## Sheets that contain hafnium and their computed layer spacing, minimum direct gap and energy above the bulk

The table below covers 6 sheets that contain hafnium. For each one it gives the layer spacing, minimum direct gap and energy above the bulk as I computed them with r2SCAN+rVV10 in VASP 6.6.1.

```json
[
  {"crystal": "Hf2TiS6", "form": "2 layers", "layer spacing (Å)": 5.856, "minimum direct gap (eV)": 1.4, "energy above the bulk (J/m²)": 0.3},
  {"crystal": "HfTiSe2S2", "form": "2 layers", "layer spacing (Å)": 6.018, "minimum direct gap (eV)": 0.4, "energy above the bulk (J/m²)": 0.3},
  {"crystal": "HfSeS", "form": "2 layers", "layer spacing (Å)": 6.071, "minimum direct gap (eV)": 1.9, "energy above the bulk (J/m²)": 0.3},
  {"crystal": "HfSe2", "form": "4 layers", "layer spacing (Å)": 6.229, "minimum direct gap (eV)": 1.8, "energy above the bulk (J/m²)": 0.3},
  {"crystal": "Zr2HfSnSe8", "form": "2 layers", "layer spacing (Å)": 6.277, "minimum direct gap (eV)": 1.1, "energy above the bulk (J/m²)": 0.3},
  {"crystal": "HfSnO3", "form": "2 layers", "layer spacing (Å)": 6.830, "minimum direct gap (eV)": 3.7, "energy above the bulk (J/m²)": 0.2}
]
```

I see a tendency for a larger layer spacing to come with a lower energy above the bulk, with a few entries that don't follow it. Averaged over the 3 crystals that contain sulfur, the layer spacing is 5.982 Å. For the rest it is 6.445 Å. Of all the entries, HfSnO3 comes out with the largest layer spacing (6.830 Å), while the smallest layer spacing belongs to Hf2TiS6 (5.856 Å).